**Computed electronic permittivity, minimum optical phonon frequency and band gap for crystals that contain lead**

For 14 crystals that contain lead, the electronic permittivity, minimum optical phonon frequency and band gap were calculated with r2SCAN, using the unnamed plane-wave code, and are collected in the table.

| crystal | electronic relative permittivity | min. optical phonon at Γ (cm⁻¹) | band gap (eV) |
|---|---|---|---|
| Si5PbN8 (R-3m) | 5.8 | 128 | 1.48 |
| Cs2Pb2O3 (R-3m) | 4.4 | 17 | 1.64 |
| ZrSn2Pb3O9 (Pmm2) | 5.4 | -71 | 2.47 |
| PbF2 (Pnma) | 3.4 | 24 | 4.77 |
| Ba2PbO4 (I4/mmm) | 4.6 | 72 | 1.75 |
| PbSb2O6 (P-31m) | 4.1 | 74 | 2.61 |
| Pb2SO5 (C2/m) | 3.8 | 36 | 3.61 |
| ZrTi2Pb3O9 (Pmm2) | 5.8 | 43 | 2.46 |
| WPb2O5 (C2/m) | 4.2 | 32 | 3.36 |
| CsRbPb2Cl6 (Pmn2_1) | 3.2 | 22 | 3.67 |
| CaPbO3 (R-3) | 4.4 | 103 | 1.98 |
| HfPbO3 (R3m) | 5.3 | 77 | 3.54 |
| Si2PbN4 (I-42d) | 6.6 | 112 | 1.31 |
| PbF2 (fluorite) | 3.2 | 105 | 4.93 |

Where the electronic permittivity is higher, the band gap is usually smaller. An exception is seen for ZrSn2Pb3O9 and Cs2Pb2O3: ZrSn2Pb3O9 has the higher electronic permittivity of the two (5.4 against 4.4), yet its band gap is larger (2.47 eV against 1.64 eV). The structure is not stable in this form wherever an imaginary phonon frequency is found. In the table, these frequencies are given as negative numbers. It is not shown by these calculations whether all of the crystals can be made. Some are known only on paper.